### A table of change in volume per atom, maximum gap near the Fermi level and distance to the site's neighbours for point defects in crystals that contain selenium

Each of the 12 point defects in crystals that contain selenium in this table has its change in volume per atom, maximum gap near the Fermi level and distance to the site's neighbours from an r2SCAN+D3(BJ) calculation run in VASP 6.6.1.

| crystal | crystal structure | defect | change in volume (%) | max. gap near the Fermi level (eV) | mean distance to neighbours (Å) |
|---|---|---|---|---|---|
| W3MoSe6S2 | P3m1 | 16.7% Br | 0.8 | 0.5 | 2.6517 |
| Ga2SeS | R3m | P-doped, cell of 28 atoms | -1.1 | 1.3 | 2.3259 |
| PtSnSe2S2 | P2/m | Rh-doped, cell of 24 atoms | -3.6 | 0.6 | 2.4562 |
| BiSbTe2Se | R3m | I-doped, cell of 30 atoms | 3.0 | 0.3 | 3.2384 |
| W2Se3S | P3m1 | V-doped, cell of 24 atoms | -0.8 | 0.8 | 2.4261 |
| Mg2Al2Se5 | P-3m1 | In-doped, cell of 36 atoms | 1.4 | 1.6 | 2.5816 |
| TiSnSeS3 | P3m1 | Sb-doped, cell of 24 atoms | 1.7 | 0.2 | 2.8772 |
| HfSeS | P-3m1 | P-doped, cell of 24 atoms | -1.2 | 0.6 | 2.5327 |
| WMoSe4 | Pmmn | 6.25% Bi | 2.3 | 0.7 | 2.8581 |
| Hf2Se3S | P3m1 | As-doped, cell of 24 atoms | -0.7 | 0.5 | 2.6390 |
| HgSe | P3_221 | Te-doped, cell of 24 atoms | 1.7 | 1.0 | 2.6755 |
| Ga3InSe3S | P3m1 | Sn-doped, cell of 32 atoms | 2.2 | 0.3 | 2.6628 |

The largest change in volume per atom in the table belongs to I-doped BiSbTe2Se, at 3.0 %, and the smallest change in volume per atom to Rh-doped PtSnSe2S2, at -3.6 %. As a rule, though not without exceptions, the distance to the site's neighbours is larger where the change in volume per atom is larger. P-doped Ga2SeS and Rh-doped PtSnSe2S2 do not fit the pattern. The change in volume per atom of P-doped Ga2SeS, -1.1 %, is larger than that of Rh-doped PtSnSe2S2, -3.6 %, but its distance to the site's neighbours is smaller: 2.3259 Å versus 2.4562 Å. Among the 8 crystals that contain sulfur, the mean change in volume per atom is -0.3 %, compared with 2.1 % among the others.